This table covers 14 crystals of two elements. It shows the density and volume per atom of each. The values were computed with PBE, using Quantum ESPRESSO.

\begin{tabular}{lrrr}
\hline
crystal & structure & density (g/cm³) & volume per atom (Å³) \\
\hline
CrO2 & P4\_2nm & 4.857 & 9.571 \\
Al2Ni & Cmcm & 4.622 & 13.492 \\
PtRh & R-3m & 16.682 & 14.831 \\
RuMo & P3m1 & 11.002 & 14.868 \\
GaSi3 & Fm-3m & 4.082 & 15.658 \\
ReP3 & Pnma & 7.386 & 15.689 \\
TaAl & CsCl type & 10.312 & 16.741 \\
CrAu4 & I4/m & 16.083 & 17.343 \\
ZrMo2 & cubic Laves & 8.550 & 18.328 \\
ZnCd & WC type & 7.767 & 19.007 \\
In3Ag2 & P-3m1 & 7.747 & 24.016 \\
Hg3P2 & Pn-3m & 8.551 & 25.777 \\
TaSn & P6\_3/mmc & 9.197 & 27.052 \\
K4Bi3 & Cmcm & 4.180 & 44.451 \\
\hline
\end{tabular}

The largest volume per atom belongs to K4Bi3, with 44.451 Å³. The smallest belongs to CrO2, with 9.571 Å³. No clear link between the volume per atom and the density appears in this table. The density follows from two numbers. One is the mean atomic mass in u. The other is the volume per atom in Å³. Their ratio times 1.6605 is the density in g/cm³.